### Band gap and volume per atom in a set of crystals of space group Pm that contain nitrogen

For 13 crystals of space group Pm that contain nitrogen, the table gives the band gap and volume per atom. These values come from calculations with rev-vdW-DF2, carried out in CP2K. The column for mean atomic mass is determined by the formula alone, not by the calculations.

| crystal | mean atomic mass (u) | band gap (eV) | volume per atom (Å³) |
|---|---|---|---|
| TiTaWN3 | 76 | 0.000 | 10.1 |
| GaIn3N4 | 59 | 0.000 | 15.0 |
| Zn6WMoN8 | 49 | 2.173 | 12.4 |
| Nb3Ga3N8 | 43 | 1.460 | 14.1 |
| SiGe3Sn2N8 | 43 | 1.223 | 13.6 |
| Nb3AlGa2N8 | 40 | 1.495 | 13.9 |
| Nb3Al2GaN8 | 37 | 1.606 | 13.8 |
| Si2Ge3SnN8 | 36 | 2.015 | 12.7 |
| Sc3GaN4 | 33 | 1.144 | 12.9 |
| Al3In2B3N8 | 28 | 1.814 | 9.9 |
| GaAl3N4 | 26 | 3.422 | 10.9 |
| Al3GaInB3N8 | 26 | 2.220 | 9.4 |
| Al3Ga2B3N8 | 23 | 3.426 | 9.0 |

There is an inverse tendency here: a larger band gap usually comes with a lower mean atomic mass. Zn6WMoN8 does not fit this tendency: its band gap is larger than that of Sc3GaN4 (2.173 eV against 1.144 eV), yet its mean atomic mass is higher (49 u against 33 u).